Density of states near the Fermi level and Fermi velocity for crystals that contain silver

We calculated the density of states near the Fermi level and Fermi velocity of 12 crystals that contain silver. The method was WC, and the program was FLEUR. The results are in the table. A prior relaxation with r2SCAN supplied the crystal structures. The mean atomic mass in the table followed directly from each formula.

```
crystal,structure,mean atomic mass (u),DOS within 0.2 eV of the Fermi level (states/eV per atom),mean Fermi velocity (×10⁵ m/s)
CdAg,CsCl type,110.1,0.25,15.54
MgAg,CsCl type,66.1,0.28,13.23
InAg,C2/m,111.3,0.32,12.13
TiZnAg2,Heusler,82.2,0.49,4.16
AgW2,Fmmm,158.5,0.71,5.06
VAg3,Cu3Au type,93.6,0.71,3.57
AgW,Pmma,145.9,0.72,4.33
Ti2CuAg,P3m1,66.8,0.85,1.96
ScAg,CsCl type,76.4,0.86,4.27
Ag2Mo,Immm,103.9,0.98,3.04
TaAg3,Cu3Au type,126.1,1.83,2.19
NbAg3,Cu3Au type,104.1,2.16,1.85
```

The highest density of states near the Fermi level belonged to NbAg3. It came to 2.16 states/eV per atom. The lowest belonged to CdAg, at 0.25 states/eV per atom. Density of states near the Fermi level and Fermi velocity tended to move in opposite directions. A higher density of states near the Fermi level usually came with a lower Fermi velocity. AgW went against this. Its density of states near the Fermi level was higher than that of TiZnAg2 (0.72 states/eV per atom against 0.49 states/eV per atom). Yet its Fermi velocity was higher: 4.33 ×10⁵ m/s against 4.16 ×10⁵ m/s.